# Computed density of states near the Fermi level and net spin moment per atom of some films with (110) faces

For 10 films with (110) faces, the following table gives the density of states near the Fermi level and net spin moment per atom. All values were calculated with LDA, using SIESTA. The geometries were not relaxed with the method used here but beforehand with PBEsol.

```
crystal         crystal structure                     film  DOS within 0.2 eV of the Fermi level (states/eV per atom)  net moment per atom (μB)
FeNi2Pt(110)                 Pmmm                    8.4 Å                                                       1.13                       1.1
MnZn2Au(110)               P4/mmm                    3.9 Å                                                       0.65                       0.9
Fe2Ni(110)                   Cmme                    5.8 Å                                                       1.22                       2.0
KMnFeAs2(110)                Cmme                    7.3 Å                                                       0.76                       0.7
MnNiSb(110)          half-Heusler                   10.3 Å                                                       0.37                       1.3
In2Fe3Rh5(110)                  –  10 Å, In at the surface                                                       0.76                       1.3
TiTaCoRu(110)                P4mm                    8.6 Å                                                       0.94                       0.1
MnFeCo2(110)                 P4mm                    3.4 Å                                                       1.46                       2.3
TiAu(110)                       –   7 Å, Au at the surface                                                       1.34                       0.3
MnAu4(110)                   I4/m                   13.6 Å                                                       0.41                       0.8
```

There is no obvious connection here between density of states near the Fermi level and net spin moment per atom. Among the crystals listed, 5 contain iron. Their net spin moment per atom averages 1.5 μB, compared with 0.7 μB for the others.